Listed here are 17 films that contain sulfur with their electron affinity and minimum direct gap. The values come from calculations with PBEsol, run in GPAW. Structural relaxation preceded these calculations and was done with PBE.

| crystal | crystal structure | film | electron affinity (eV) | minimum direct gap (eV) |
|---|---|---|---|---|
| AuPS4(100) | I-4 | 16.4 Å | 5.166 | 0.191 |
| PtS(101) | P4_2/mmc | 15.3 Å | 5.221 | 0.252 |
| PbS(001) | rock salt | 15.0 Å | 3.558 | 0.794 |
| BaAg2S2(10-11) | P-3m1 | 13.5 Å | 3.971 | 0.849 |
| Cd3Te2S(10-10) | – | 12 Å, S at the surface | 4.725 | 0.945 |
| ZnHg2Se2S(010) | Cm | 8.5 Å | 4.678 | 0.955 |
| Cd3TeSeS(010) | Imm2 | 11.1 Å | 4.452 | 0.985 |
| BeCd2Se2S(010) | Imm2 | 18.4 Å | 4.309 | 1.195 |
| Si2SO3(100) | – | 8 Å, S at the surface | 3.482 | 1.413 |
| Zn4S3O(10-10) | – | 13 Å, O at the surface | 4.152 | 1.519 |
| Cd2Hg2SeS3(11-20) | P3m1 | 6.4 Å | 4.371 | 1.592 |
| LaLuS3(100) | P2_1/m | 20.6 Å | 3.693 | 1.950 |
| ZnS(10-10) | wurtzite | 13.3 Å | 3.962 | 2.081 |
| Ba2S3(110) | I4_1md | 8.6 Å | 2.080 | 2.107 |
| Zn4TeSe2S(11-20) | P3m1 | 6.1 Å | 3.654 | 2.120 |
| Cd3SeS2(11-20) | P3m1 | 4.3 Å | 3.777 | 2.189 |
| Zn3Se2S(11-20) | P3m1 | 4.0 Å | 3.215 | 2.752 |

- Zn3Se2S(11-20) shows the largest minimum direct gap in the table (2.752 eV), while AuPS4(100) shows the smallest (0.191 eV).
- Crystals with a larger minimum direct gap tend to have a smaller electron affinity.
- Cd2Hg2SeS3(11-20) runs against this tendency: its minimum direct gap of 1.592 eV is larger than that of PbS(001) (0.794 eV), yet its electron affinity, 4.371 eV, is larger than the 3.558 eV of PbS(001).
- Another exception is formed by ZnS(10-10) and Si2SO3(100), since ZnS(10-10) combines the larger minimum direct gap (2.081 eV, versus 1.413 eV for Si2SO3(100)) with an electron affinity that is larger (3.962 eV, versus 3.482 eV).
- Close in minimum direct gap at 2.081 eV and 2.107 eV, ZnS(10-10) and Ba2S3(110) stand well apart in electron affinity, at 3.962 eV and 2.080 eV.